**Computed minimum direct gap, electron affinity and ionisation energy for sheets that contain bismuth**

The table below lists the minimum direct gap, electron affinity and ionisation energy of 14 sheets that contain bismuth, all calculated with HSE06@PBE in GPAW. Before the calculations reported here, each structure was relaxed with r2SCAN+D3(BJ).

```
crystal                             form  minimum direct gap (eV)  electron affinity (eV)  ionisation energy (eV)
BiSbI6                          3 layers                      2.6                   3.821                   6.454
BiSbTeSe2                   single layer                      1.6                   4.477                   5.831
Bi3SbTe6                        2 layers                      0.9                   4.274                   5.202
BiSb3Te2Se4                 single layer                      1.5                   4.482                   5.841
AgBiP2Se6                       4 layers                      2.2                   3.840                   5.874
LuBiS2O                         2 layers                      0.9                   4.074                   4.992
Bi2Te2S                     single layer                      1.7                   4.298                   5.716
BiBr3                       single layer                      3.9                   3.937                   7.715
BiI3                        single layer                      3.5                   3.688                   6.980
Bi2S3        parallel, S over a deeper S                      1.4                   5.115                   6.538
Bi2S2O                      single layer                      1.3                   3.921                   5.204
SrBiS2F                         2 layers                      1.1                   4.337                   5.416
Bi2TeSe2                        2 layers                      1.3                   4.594                   5.893
BiSbS2I2                        2 layers                      2.4                   3.782                   6.114
```

Splitting the table, we find a mean minimum direct gap of 2.8 eV for the 3 crystals that contain iodine and of 1.6 eV for all others. On the whole, the minimum direct gap rises with the ionisation energy. One exception is given by Bi2S3 and AgBiP2Se6: the ionisation energy is higher for Bi2S3 (6.538 eV) than for AgBiP2Se6 (5.874 eV), while the minimum direct gap is smaller for Bi2S3 (1.4 eV) than for AgBiP2Se6 (2.2 eV). Another case runs against the tendency as well. Although the ionisation energy of Bi2TeSe2 (5.893 eV) is higher than that of Bi2Te2S (5.716 eV), the minimum direct gap of Bi2TeSe2 is smaller than that of Bi2Te2S, with 1.3 eV against 1.7 eV.